Surface energy and mean nearest-neighbour distance in films with (11-20) faces that contain sulfur

This table holds surface energy and mean nearest-neighbour distance of 10 films with (11-20) faces that contain sulfur. Each value is a SevenNet-0 result from SevenNet.

```
crystal             crystal structure   film  surface energy (J/m²)  mean nearest-neighbour distance (Å)
ZnHgS2(11-20)                    P3m1  7.9 Å                  0.179                                2.369
AlInS3(11-20)                     R3c  9.4 Å                  0.238                                2.336
MgZnSeS(11-20)                   P3m1  8.0 Å                  0.421                                2.392
NaGdSeS(11-20)                    R3m  4.1 Å                  0.599                                2.667
MgPbSeS(11-20)                  P-6m2  7.9 Å                  0.135                                2.657
Pb2SeS(11-20)                    R-3m  8.5 Å                  0.218                                2.781
Zn4HgS5(11-20)                    R3m  5.8 Å                  0.373                                2.321
Sn2Pb3Se3S2(11-20)               R-3m  4.3 Å                  0.117                                2.723
BaPbSeS(11-20)                    R3m  9.0 Å                  0.335                                2.839
NaLuS2(11-20)                    R-3m  7.7 Å                  0.809                                2.627
```

Sorting by mean nearest-neighbour distance does not bring out any clear order in surface energy.